## Crystals of three elements: mean nearest-neighbour distance, minimum optical phonon frequency and maximum zone-centre phonon frequency without LO shift

For 8 crystals of three elements, we calculated the mean nearest-neighbour distance, minimum optical phonon frequency and maximum zone-centre phonon frequency without LO shift with r2SCAN in the unnamed code, and the results are listed in the table.

\begin{tabular}{lrrrr}
\hline
crystal & structure & mean nearest-neighbour distance (Å) & min. optical phonon at Γ (cm⁻¹) & max. phonon at Γ, no LO shift (cm⁻¹) \\
\hline
LiHO & R3m & 1.29 & 365.6 & 3697.68 \\
YAl4N5 & I4/mmm & 1.97 & -184.8 & 865.21 \\
ZrSnO4 & P2\_1/c & 2.07 & 97.5 & 763.50 \\
Cs2SiF6 & Fm-3m & 2.03 & 65.9 & 718.96 \\
GeSn4C3 & P-4m2 & 2.27 & 59.3 & 574.49 \\
CdZnS2 & I-42d & 2.39 & 65.2 & 315.68 \\
PdGeAs & half-Heusler & 2.63 & 116.3 & 161.16 \\
SrAuAs & P6\_3/mmc & 2.85 & 51.9 & 157.34 \\
\hline
\end{tabular}

If we sort the table by mean nearest-neighbour distance, SrAuAs comes out on top with 2.85 Å and LiHO at the bottom with 1.29 Å. In most cases, going to a crystal with a higher maximum zone-centre phonon frequency without LO shift brings a smaller mean nearest-neighbour distance. ZrSnO4 and Cs2SiF6 run against this: ZrSnO4 has the higher maximum zone-centre phonon frequency without LO shift (763.50 cm⁻¹ against 718.96 cm⁻¹), yet its mean nearest-neighbour distance is larger (2.07 Å against 2.03 Å).

The frequencies in the phonon table are real except for the negative ones, which mark imaginary frequencies. A single imaginary frequency is enough to show that the structure is not stable in this form.